For 16 crystals that contain zinc, the table gives the band gap and mean nearest-neighbour distance as calculated with HSE06 in VASP.

<table>
<tr><th>crystal</th><th>structure</th><th>band gap (eV)</th><th>mean nearest-neighbour distance (Å)</th></tr>
<tr><td>Zn2AlPN4</td><td>I-4</td><td>4.4</td><td>1.776</td></tr>
<tr><td>ZnBeS2</td><td>I-42d</td><td>4.2</td><td>2.171</td></tr>
<tr><td>ZnSnO3</td><td>R-3</td><td>3.4</td><td>2.036</td></tr>
<tr><td>ZnS</td><td>R3m</td><td>3.3</td><td>2.352</td></tr>
<tr><td>Zn6TeS5</td><td>P31m</td><td>2.8</td><td>2.374</td></tr>
<tr><td>ZnCuAgSiS4</td><td>I-4</td><td>2.4</td><td>2.242</td></tr>
<tr><td>Zn2Cu4SiGeS8</td><td>C2</td><td>2.3</td><td>2.238</td></tr>
<tr><td>MgZn2Te3</td><td>P3m1</td><td>2.2</td><td>2.680</td></tr>
<tr><td>MgZn2Al3Sb3Te3</td><td>Cm</td><td>2.2</td><td>2.665</td></tr>
<tr><td>Zn2P3C2N</td><td>Cc</td><td>1.7</td><td>1.641</td></tr>
<tr><td>ZnCdPbSe3</td><td>P3m1</td><td>1.7</td><td>2.629</td></tr>
<tr><td>Zn2GePbP4</td><td>I-4</td><td>1.2</td><td>2.385</td></tr>
<tr><td>ZnSiSbP</td><td>I2_12_12_1</td><td>1.1</td><td>2.396</td></tr>
<tr><td>ZnInAgTe3</td><td>Cm</td><td>1.0</td><td>2.697</td></tr>
<tr><td>ZnCu2GeSe4</td><td>I-42m</td><td>0.9</td><td>2.411</td></tr>
<tr><td>Zn3Sn</td><td>Cu3Au type</td><td>0.0</td><td>2.955</td></tr>
</table>

In most cases, the crystal with the larger mean nearest-neighbour distance has the smaller band gap. ZnS departs from this trend: its mean nearest-neighbour distance is larger than that of Zn2P3C2N (2.352 Å against 1.641 Å), yet its band gap is larger (3.3 eV against 1.7 eV). These calculations do not establish that every crystal listed can be synthesised. Some are known only as theoretical structures.